Mean nearest-neighbour distance and band gap of crystals that contain caesium, as calculated

What you see in the table are the mean nearest-neighbour distance and band gap of 8 crystals that contain caesium, calculated with PBE using Quantum ESPRESSO. The column with the mean atomic mass needs no calculation at all. You can read it off the formula.

| crystal | structure | mean nearest-neighbour distance (Å) | band gap (eV) | mean atomic mass (u) |
|---|---|---|---|---|
| Cs2TiWBr6 | P-3m1 | 2.87 | 0.0 | 97.7 |
| CsCl | zinc blende | 3.38 | 4.3 | 84.2 |
| CsTlHBr | P4mm | 2.78 | 1.8 | 104.6 |
| CsKF2 | P4/mmm | 2.91 | 5.0 | 52.5 |
| CsNaH2O2 | Pm | 1.53 | 2.5 | 31.7 |
| Cs2InTlF6 | Fm-3m | 2.43 | 4.1 | 69.9 |
| CsAu2I3 | Cmcm | 3.03 | 1.5 | 151.3 |
| CsAu2Br3 | Cmcm | 2.85 | 1.4 | 127.8 |

Roughly speaking, the crystals with the higher mean atomic mass are the ones with the smaller band gap, though there are exceptions. CsCl and CsNaH2O2 go against the trend. CsCl has the higher mean atomic mass of the two (84.2 u versus 31.7 u), but its band gap of 4.3 eV is larger than the 2.5 eV we get for CsNaH2O2.